This table covers 13 crystals of four elements. The minimum direct gap and effective electron mass shown for each were computed with PBE+D3(BJ), and the runs were done in CP2K. All calculations start from structures relaxed with PBEsol.

| crystal | structure | minimum direct gap (eV) | electron mass (mₑ) |
|---|---|---|---|
| AlGaB2N4 | Cm | 4.0 | 0.735 |
| MgZnCdS3 | P3m1 | 1.8 | 0.189 |
| AlGaInP3 | Cm | 1.7 | 0.365 |
| Li2GePbS4 | I-4 | 1.7 | 0.927 |
| AlGaInP3 | Imm2 | 1.5 | 0.160 |
| SiGeSn2O8 | P2/m | 1.5 | 0.225 |
| AgBi2S3Br | P2_1/m | 1.3 | 0.296 |
| Al4InAs3P2 | R3m | 1.2 | 0.357 |
| MgPb2SeS2 | Imm2 | 1.1 | 0.220 |
| Al4Ga2As5P | P3m1 | 1.1 | 0.100 |
| Li2Mg2PN | R3m | 0.5 | 0.171 |
| Al2Ga3InAs6 | P31m | 0.5 | 0.046 |
| ZnCdHgTe3 | P3m1 | 0.3 | 0.034 |

The effective electron mass is largest for Li2GePbS4, with 0.927 mₑ, and smallest for ZnCdHgTe3, with 0.034 mₑ. Crystals with a larger effective electron mass mostly have a larger minimum direct gap as well, though the trend is not strict. The trend does not hold for Al4InAs3P2 and MgZnCdS3. With 0.357 mₑ against 0.189 mₑ, Al4InAs3P2 has the larger effective electron mass, and still its minimum direct gap, at 1.2 eV, is smaller than that of MgZnCdS3, at 1.8 eV.

Whether all of these crystals can actually be made is not something these calculations tell us. Some exist only on paper.